The following table gives Poisson's ratio, maximum zone-centre phonon frequency without LO shift and transverse speed of sound for each of 10 crystals that contain ruthenium, as calculated at the PET-OMat-S level in UPET.

| crystal | Poisson's ratio | max. phonon at Γ, no LO shift (cm⁻¹) | transverse speed of sound (km/s) |
|---|---|---|---|
| Tl3Ru (P4_2/mnm) | 0.2899 | 192.6 | 1.7 |
| Ir3Ru2Si10 (I4/mmm) | 0.3949 | 371.2 | 2.3 |
| HfNbRu4Si4 (P4/mmm) | 0.3606 | 502.9 | 2.7 |
| NiPtRu2 (P-6m2) | 0.3310 | 253.9 | 2.7 |
| Ti3TaNb4Ru8 (P4mm) | 0.3416 | 284.0 | 2.8 |
| CoRuWMo (Pmmm) | 0.3282 | 232.1 | 2.8 |
| CoRu3Mo3 (R3m) | 0.3338 | 217.6 | 2.9 |
| NiRuSi4 (P4/mmm) | 0.3645 | 371.6 | 2.9 |
| MnAlRu6 (P4/mmm) | 0.3229 | 287.0 | 3.0 |
| TiFe2RuO6 (R3) | 0.3469 | 653.2 | 3.4 |

At the upper end of the maximum zone-centre phonon frequency without LO shift column stands TiFe2RuO6 with 653.2 cm⁻¹. At the lower end stands Tl3Ru with 192.6 cm⁻¹. When the crystals are compared pairwise, the one with the higher maximum zone-centre phonon frequency without LO shift mostly has the higher Poisson's ratio too. Against this trend, MnAlRu6 has a higher maximum zone-centre phonon frequency without LO shift than CoRu3Mo3 (287.0 cm⁻¹ versus 217.6 cm⁻¹), and still the Poisson's ratio of MnAlRu6 is lower: 0.3229 against 0.3338.